In the table that follows, 10 crystals that contain fluorine are listed together with their mean nearest-neighbour distance, density and minimum direct gap, as calculated with PBEsol in GPAW.

| crystal | structure | mean nearest-neighbour distance (Å) | density (g/cm³) | minimum direct gap (eV) |
|---|---|---|---|---|
| CsHF2 | I4/mcm | 1.627 | 3.97 | 6.58 |
| RbHClF | Ima2 | 1.705 | 2.75 | 5.07 |
| CsKNiF6 | F-43m | 2.069 | 3.66 | 1.78 |
| K2TiF6 | P-3m1 | 2.080 | 3.07 | 4.97 |
| RbMgF3 | P6_3/mmc | 2.177 | 3.97 | 6.85 |
| CaMgF4 | P4/mmm | 2.216 | 3.33 | 6.32 |
| YOF | half-Heusler | 2.309 | 5.43 | 5.88 |
| K2TlAgF6 | Fm-3m | 2.386 | 4.66 | 0.19 |
| SrBrF | P4/nmm | 2.729 | 4.85 | 5.05 |
| PbBrF | P4/nmm | 2.746 | 7.85 | 2.42 |

- The highest density in the table is found for PbBrF (7.85 g/cm³), and the lowest density for RbHClF (2.75 g/cm³).
- In general, a higher density is accompanied by a larger mean nearest-neighbour distance, although the relation is not strict.
- An exception is provided by CsHF2 and K2TiF6. The density is higher for CsHF2, at 3.97 g/cm³ compared with 3.07 g/cm³, yet the mean nearest-neighbour distance of CsHF2 is smaller, at 1.627 Å compared with 2.080 Å.